The distance to the site's neighbours and change in volume per atom in this table come from PET-OMat-S calculations in UPET 0.3.1 and cover 8 point defects in crystals that contain rhodium.

| crystal | crystal structure | defect | mean distance to neighbours (Å) | change in volume (%) |
|---|---|---|---|---|
| TiRh2W | P4/mmm | 25% Mo | 2.77 | -0.188 |
| Co3Rh3Ru2 | P3m1 | 8.33% Zn | 2.65 | -0.028 |
| Cu4AgRh3 | P3m1 | 25% Mn | 2.60 | -1.321 |
| Li2GaRh | F-43m | Ir-doped, cell of 32 atoms | 2.60 | -0.027 |
| LiAl2Rh | Heusler | Si-doped, cell of 32 atoms | 2.55 | -0.514 |
| Al4Ni3Rh | P4/mmm | Cu-doped, cell of 32 atoms | 2.52 | 0.573 |
| NaRhO2 | R-3m | Ru-doped, +0.75% biaxial strain in the (0001) plane, cell of 28 atoms | 2.08 | 0.069 |
| RhBO3 | R-3c | Pt-doped, cell of 40 atoms | 2.06 | 0.727 |

As a rule, the larger the change in volume per atom, the smaller the distance to the site's neighbours, although the trend is not strict. TiRh2W with 25% Mo does not fit the trend. Compared with Cu4AgRh3 with 25% Mn, its change in volume per atom is larger (-0.188 % against -1.321 %), while its distance to the site's neighbours is larger (2.77 Å against 2.60 Å). Co3Rh3Ru2 with 8.33% Zn and Si-doped LiAl2Rh likewise do not fit. Of the two, Co3Rh3Ru2 with 8.33% Zn has the larger change in volume per atom, -0.028 % as opposed to -0.514 %, yet I get a distance to the site's neighbours of 2.65 Å for Co3Rh3Ru2 with 8.33% Zn, which is larger than the 2.55 Å of Si-doped LiAl2Rh. Of all entries, Pt-doped RhBO3 has the largest change in volume per atom, at 0.727 %, and Cu4AgRh3 with 25% Mn has the smallest, at -1.321 %.